Crystals that contain hafnium compared by minimum direct gaps

For 16 crystals that contain hafnium, the following table gives the minimum direct gaps as calculated with LDA in Quantum ESPRESSO. The crystal structures had been relaxed beforehand with r2SCAN. The mean atomic mass is included for reference and follows from the formula alone.

| crystal | structure | minimum direct gap (eV) | mean atomic mass (u) |
|---|---|---|---|
| HfTi3O8 | C2/m | 1.89 | 38 |
| HfMoO5 | I4mm | 0.91 | 51 |
| LiLaZrHfO6 | I-4 | 3.75 | 51 |
| HfGeO4 | P6_3mc | 4.50 | 53 |
| NaLaZrHfO6 | I-4 | 3.84 | 53 |
| HfAl2PbO6 | P4/mmm | 3.01 | 54 |
| KScHf2O6 | Amm2 | 3.59 | 54 |
| HfGe2N4 | Pm | 1.70 | 54 |
| ZrHfO4 | P2_1 | 3.72 | 56 |
| Zr2Hf3O10 | I4/mmm | 3.42 | 59 |
| HfSnO4 | P2/c | 3.41 | 60 |
| HfWO5 | Pm | 0.71 | 63 |
| HfO2 | P4_2/nmc | 4.62 | 70 |
| HfO2 | I4_1/amd | 4.66 | 70 |
| HfO2 | Pnma | 3.34 | 70 |
| ZrHfPb2O6 | Pmm2 | 2.40 | 78 |

For these crystals, the mean atomic mass and the minimum direct gap appear to vary independently of each other. Looking down the minimum direct gap column, the largest value belongs to HfO2 (I4_1/amd) (4.66 eV) and the smallest to HfWO5 (0.71 eV).